Table of defect formation energy, maximum shift of a host atom and gap between filled and empty levels for point defects in crystals that contain tellurium

Calculated values of defect formation energy, maximum shift of a host atom and gap between filled and empty levels for 10 point defects in crystals that contain tellurium follow. Method: PBEsol, program: VASP.

```
crystal       crystal structure                                                    defect  defect formation energy (eV)  max. shift of a host atom (Å)  gap between filled and empty levels (eV)
MgHgTeSe                    R3m                              Mg vacancy, cell of 27 atoms                         3.410                           0.38                                      0.00
Zn4Cd2Te3Se3               P3m1                Zn vacancy (site 1 of 4), cell of 35 atoms                         2.166                           0.26                                      0.00
HgZnTe2                   P-4m2                              Zn vacancy, cell of 31 atoms                         1.865                           0.22                                      0.00
Cd2TeSe                   P-4m2                         Te interstitial, cell of 33 atoms                         1.511                           1.44                                      0.40
Cd3TeSeS                   P3m1                         Se interstitial, cell of 25 atoms                         1.353                           1.07                                      0.27
Bi2Sb2Te5Se                   –                Te-on-Bi antisite, sheet, cell of 20 atoms                         1.088                           0.45                                      0.00
Sb4Te5Se                      –  Sb-on-Te antisite (site 1 of 3), sheet, cell of 20 atoms                         0.911                           0.15                                      0.00
Y2TeO6                      R-3                          H interstitial, cell of 37 atoms                         0.530                           0.58                                      0.20
Bi2Te2Se                      –                Te-on-Se antisite, sheet, cell of 35 atoms                         0.501                           0.10                                      0.90
Zn2TeSe                   P-4m2                       Te-on-Se antisite, cell of 32 atoms                         0.495                           0.14                                      0.99
```

The defect formation energy and the gap between filled and empty levels tend to move in opposite directions across the table. Compare the Te interstitial in Cd2TeSe with the Sb-on-Te antisite in Sb4Te5Se: defect formation energy 1.511 eV and 0.911 eV, gap between filled and empty levels 0.40 eV and 0.00 eV. Here the higher defect formation energy comes with the larger gap between filled and empty levels.

These are neutral defects, and their energies use the pure elements as the source and sink of atoms.